### Results for point defects in crystals that contain phosphorus: change in volume per atom and distance to the site's neighbours

For 14 point defects in crystals that contain phosphorus, the table gives the change in volume per atom and distance to the site's neighbours, all calculated in the unnamed plane-wave code at the PBEsol level.

| crystal | crystal structure | defect | change in volume (%) | mean distance to neighbours (Å) |
|---|---|---|---|---|
| MoP | WC type | Gd-doped, cell of 36 atoms | 2.4 | 2.57 |
| Cu3PSe4 | Pmn2_1 | Pb-doped, cell of 32 atoms | 4.0 | 2.92 |
| B7P2N5 | R3m | 25% Si | −0.3 | 2.02 |
| AuPO4 | C2/c | 12.5% Se | 13.4 | 2.19 |
| Al4Ga3P7 | R3m | Zn-doped, cell of 42 atoms | −0.2 | 2.35 |
| Ga4In2Sb3P3 | Pmm2 | Zn-doped, cell of 24 atoms | −1.1 | 2.56 |
| SrCaZn4P4 | C2/m | In-doped, cell of 30 atoms | 2.2 | 2.54 |
| YAlAsP | Pmm2 | 25% Si | −1.7 | 2.36 |
| RhP2 | P2_1/c | Ni-doped, cell of 36 atoms | −0.6 | 2.29 |
| Ga3B4P7 | I-4m2 | 12.5% Al | 4.3 | 2.30 |
| Ga2In6As7P | Pm | Te-doped, cell of 32 atoms | 2.3 | 2.87 |
| Al4Ga2As3P3 | P3m1 | Hg-doped, cell of 48 atoms | 0.7 | 2.51 |
| BP | wurtzite | Sb-doped, cell of 72 atoms | 1.3 | 2.16 |
| Al4In3As4P3 | R3m | Si-doped, cell of 56 atoms | 0.2 | 2.50 |

Among these, Pb-doped Cu3PSe4 has the largest distance to the site's neighbours (2.92 Å) and B7P2N5 with 25% Si has the smallest distance to the site's neighbours (2.02 Å). In this table, the distance to the site's neighbours and the change in volume per atom don't seem to be related in any clear way. AuPO4 with 12.5% Se and Sb-doped BP nearly match in distance to the site's neighbours (2.19 Å and 2.16 Å), while their values of change in volume per atom, 13.4 % and 1.3 %, are clearly apart. For the 3 crystals that contain boron, the mean distance to the site's neighbours comes to 2.16 Å. The remaining crystals average 2.51 Å.